### Calculated band gaps of crystals of space group P-3m1 that contain oxygen

The band gaps of the 9 crystals of space group P-3m1 that contain oxygen in the following table are calculated values, obtained with WC as implemented in Quantum ESPRESSO. Before these calculations, each structure was relaxed with PBE. Unlike the other columns, the mean atomic mass needs no calculation. The formula gives it.

| crystal | band gap (eV) | mean atomic mass (u) |
|---|---|---|
| FeNi2O3 | 0.0 | 37 |
| TiAl2PbO6 | 0.0 | 41 |
| Ni2CuO3 | 0.0 | 38 |
| HfAl2PbO6 | 1.2 | 54 |
| Ba2SrTi3O9 | 1.7 | 43 |
| BaSr2Ti3O9 | 1.8 | 40 |
| V2Tl4O7 | 2.6 | 79 |
| Rb2Al2Sb2O7 | 3.6 | 45 |
| Ba2SrHf3O9 | 3.6 | 69 |

A rough rule holds in this set. A higher mean atomic mass tends to come with a larger band gap. Treat it as a tendency only. Here is a case that breaks the rule. HfAl2PbO6 has a mean atomic mass of 54 u, BaSr2Ti3O9 one of 40 u. So the mean atomic mass is higher for HfAl2PbO6. Its band gap is 1.2 eV, though, and that is smaller than 1.8 eV for BaSr2Ti3O9.